Crystals of space group Pmm2 that contain carbon and their minimum optical phonon frequency and Debye temperature

We consider 10 crystals of space group Pmm2 that contain carbon. Their minimum optical phonon frequency and Debye temperature were calculated with UPET 0.3.1 at the PET-OMat-S level and are listed below.

| crystal | min. optical phonon at Γ (cm⁻¹) | elastic Debye temperature (K) |
|---|---|---|
| WMoSiC | 131 | 440.06 |
| TiWSiC | 116 | 417.25 |
| TaMoCN | 200 | 655.92 |
| VWC2 | 215 | 660.49 |
| NbVCN | 217 | 787.86 |
| Si3Sn4C | 38 | 292.33 |
| ZrNbCN | 106 | 539.95 |
| NbWSiC | 117 | 435.20 |
| GeSnPbC | 56 | 187.73 |
| TiTaCN | 145 | 554.46 |

In general, a higher Debye temperature goes together with a higher minimum optical phonon frequency. Not every pair follows this pattern. For ZrNbCN the Debye temperature is 539.95 K and for NbWSiC it is 435.20 K, so ZrNbCN has the higher Debye temperature, yet the minimum optical phonon frequency of ZrNbCN, 106 cm⁻¹, is lower than the 117 cm⁻¹ of NbWSiC. The highest minimum optical phonon frequency is found for NbVCN and the lowest for Si3Sn4C.

Calculations of this kind do not show whether all of these crystals can be made, and some of them exist only on paper.